The table listed the mean nearest-neighbour distance, formation energy and minimum optical phonon frequency of 9 crystals of three elements, calculated with PET-OMAD-S in UPET. The mean atomic mass came from the formula alone and needed no calculation.

```
crystal,mean nearest-neighbour distance (Å),formation energy (eV/atom),mean atomic mass (u),min. optical phonon at Γ (cm⁻¹)
Hf3Ge3N8 (P-6),1.9023,-0.81,62,61
Hf3Nb3C4 (P3m1),2.1919,-0.60,86,-37
GePb2C (P3m1),2.4177,1.03,125,38
InAuS2 (I-42d),2.4823,-0.28,94,-42
AlCuW (Imma),2.5195,-0.08,91,87
In5As2P3 (Cm),2.5633,-0.20,82,48
ZrPtSi2 (Pmn2_1),2.5709,-0.80,86,102
Ta3VSi4 (Pmm2),2.5832,-0.35,88,67
Zr2Al3Ga3 (I-4m2),2.8069,-0.53,59,104
```

Zr2Al3Ga3 showed the highest minimum optical phonon frequency in the table (104 cm⁻¹), while the lowest minimum optical phonon frequency, −42 cm⁻¹, was found for InAuS2. The crystals with the larger mean nearest-neighbour distance generally also had the higher minimum optical phonon frequency. The tendency did not hold for InAuS2 and Hf3Ge3N8. With a larger mean nearest-neighbour distance (2.4823 Å against 1.9023 Å), InAuS2 nevertheless had the lower minimum optical phonon frequency of the two (−42 cm⁻¹ against 61 cm⁻¹).

The phonon frequencies in the table were recorded with imaginary values shown as negative ones. Any such value indicated that the structure was unstable in this form.